### Calculated formation energy and lattice parameter a of crystals of space group I-43d

This table holds calculated formation energy and lattice parameter a for 11 crystals of space group I-43d. The method was PET-MAD-S 1.6, run in UPET 0.3.1.

| crystal | formation energy (eV/atom) | a (Å) |
|---|---|---|
| Si3As4 | 0.1424 | 8.4198 |
| La3Pt3Sb4 | −1.2319 | 10.0219 |
| Si3N4 | −1.2117 | 6.4452 |
| Si3Sb4 | 0.3573 | 9.1904 |
| Zr3N4 | −1.6144 | 7.6201 |
| Si3P4 | 0.0163 | 8.0587 |
| La3Pt3As4 | −1.2482 | 9.6049 |
| La3Pt3Bi4 | −1.0354 | 10.1885 |
| Sn3As4 | 0.1164 | 9.2095 |
| Sn3N4 | 0.2099 | 7.4879 |
| Ge3N4 | −0.1293 | 6.8014 |

The lattice parameter a is largest for La3Pt3Bi4 and smallest for Si3N4. The values are 10.1885 Å and 6.4452 Å. The formation energy and the lattice parameter a are not clearly related here.